# Computed net spin moment per atom and density of states near the Fermi level of selected crystals of the CsCl type

The net spin moment per atom and density of states near the Fermi level of 6 crystals of the CsCl type were calculated with revPBE, using FLEUR, and are collected in the table. Geometries were taken from a prior relaxation with PBE.

| crystal | net moment per atom (μB) | DOS within 0.2 eV of the Fermi level (states/eV per atom) |
|---|---|---|
| CoSi | 0.32 | 0.8 |
| TiCo | 0.43 | 0.8 |
| IrRu | 0.64 | 1.7 |
| FePd | 1.71 | 1.4 |
| MnCo | 2.02 | 0.9 |
| FeCo | 2.27 | 0.7 |

The net spin moment per atom ranges from 0.32 μB for CoSi to 2.27 μB for FeCo. The density of states near the Fermi level shows no systematic dependence on the net spin moment per atom among these crystals.